# Point defects in crystals that contain indium and their defect formation energy and maximum gap near the Fermi level

This update covers 8 point defects in crystals that contain indium, with the defect formation energy and maximum gap near the Fermi level of each calculated with PBEsol in Quantum ESPRESSO 7.5.

```
crystal	crystal structure	defect	defect formation energy (eV)	max. gap near the Fermi level (eV)
GaInB2N4	I-4	In-on-B antisite (site 2 of 2), cell of 32 atoms	5.41	2.1
YAlIn2O6	R3	In-on-Y antisite, cell of 40 atoms	4.84	2.3
ScZnInO4	R3m	In-on-Sc antisite, +3% biaxial strain in the (0001) plane, cell of 28 atoms	4.75	1.5
Al2GaInN4	Pm	Cu interstitial, cell of 33 atoms	4.61	1.5
AlInCu2O4	P-3m1	In-on-Al antisite, cell of 32 atoms	3.28	0.7
Y4AlInN6	P3m1	N vacancy (site 4 of 6), cell of 35 atoms	3.04	0.6
AlInSn2O6	R3	In interstitial, cell of 41 atoms	2.86	0.8
InBr	Cmcm	Br vacancy, cell of 23 atoms	2.80	0.6
```

With a defect formation energy of 4.84 eV for the In-on-Y antisite in YAlIn2O6 and 4.75 eV for the In-on-Sc antisite in ScZnInO4, the two are close, yet the maximum gap near the Fermi level is 2.3 eV for the In-on-Y antisite in YAlIn2O6 and 1.5 eV for the In-on-Sc antisite in ScZnInO4. Where the defect formation energy is higher, the maximum gap near the Fermi level is usually larger too. The In-on-B antisite in GaInB2N4 and the In-on-Y antisite in YAlIn2O6 go against this. The defect formation energy of the In-on-B antisite in GaInB2N4 is higher (5.41 eV versus 4.84 eV), but its maximum gap near the Fermi level, 2.1 eV, is smaller than the 2.3 eV of the In-on-Y antisite in YAlIn2O6.